Elastic constant C13, elastic constant C44 and shear modulus for crystals that contain lithium

This table collects calculated elastic constant C13, elastic constant C44 and shear modulus for 15 crystals that contain lithium, obtained with MACE-MPA-0+D3(BJ) as implemented in MACE.

```
crystal      structure  C13 (GPa)  C44 (GPa)  shear modulus (GPa)
Li2TiTeO6           R3      90.63        107                   95
Li2SnTeO6           R3      95.76         99                   85
Li2Mg2CO           R3m      55.70         92                   68
LiTaNbAgO6          R3      84.88         53                   60
LiInS2            R-3m      32.80         37                   42
LiAuO           I4/mmm      43.71         17                   31
SrLi4N2       I4_1/amd      29.76         15                   27
LiGaSe2          I-42d      36.61         30                   19
NaLiTe          P4/nmm      14.19          9                   15
Li4Ga3InSe8        R3m      21.55         11                   14
Li4GaIn3Se8        R3m      21.05         11                   14
LiAgCl2         P4/mmm      29.90         11                   12
LiAlCd2Te4       I-42m      30.73         19                   12
Li2ReCl6           R-3       4.03          2                    8
Li3NbTe3Se         R3m      11.67         10                    7
```

In general, a higher elastic constant C13 goes with a higher elastic constant C44 in this table, though not in every case. This does not hold for LiAuO and LiInS2. The elastic constant C13 of LiAuO is higher (43.71 GPa against 32.80 GPa), while its elastic constant C44 is lower (17 GPa against 37 GPa). For elastic constant C44, the extremes are Li2TiTeO6 with 107 GPa and Li2ReCl6 with 2 GPa.